We calculated the formation energy, mean nearest-neighbour distance and Debye temperature of 6 crystals that contain iodine. The method was PET-OMat-S+D3(BJ). The calculations ran in UPET. The mean atomic mass was not calculated. It is taken from the formula.

| crystal | formation energy (eV/atom) | mean nearest-neighbour distance (Å) | mean atomic mass (u) | elastic Debye temperature (K) |
|---|---|---|---|---|
| Cs2V2I3Br3 (P-3m1) | −1.3156 | 2.95 | 99 | 117.9 |
| Cs2V2I3Br3 (P-6m2) | −1.3111 | 2.96 | 99 | 120.7 |
| Cs2GePbI6 (Fm-3m) | −1.1932 | 3.24 | 131 | 132.7 |
| In2IBr (C2/m) | −0.7832 | 3.14 | 109 | 125.5 |
| In2IBr (Amm2) | −0.7751 | 3.12 | 109 | 130.9 |
| MgAlSe2I (P2/m) | −0.7591 | 2.60 | 67 | 225.0 |

MgAlSe2I has the highest Debye temperature, with 225.0 K. Cs2V2I3Br3 (P-3m1) has the lowest, with 117.9 K. As a rule, a higher formation energy goes with a higher Debye temperature in this table.

Compare In2IBr (C2/m) with Cs2GePbI6. In2IBr (C2/m) has a formation energy of −0.7832 eV/atom, Cs2GePbI6 one of −1.1932 eV/atom. Still, In2IBr (C2/m) has a lower Debye temperature, with 125.5 K against 132.7 K. Take the 3 crystals that contain caesium. Their Debye temperatures average 123.8 K. The remaining crystals average 160.5 K.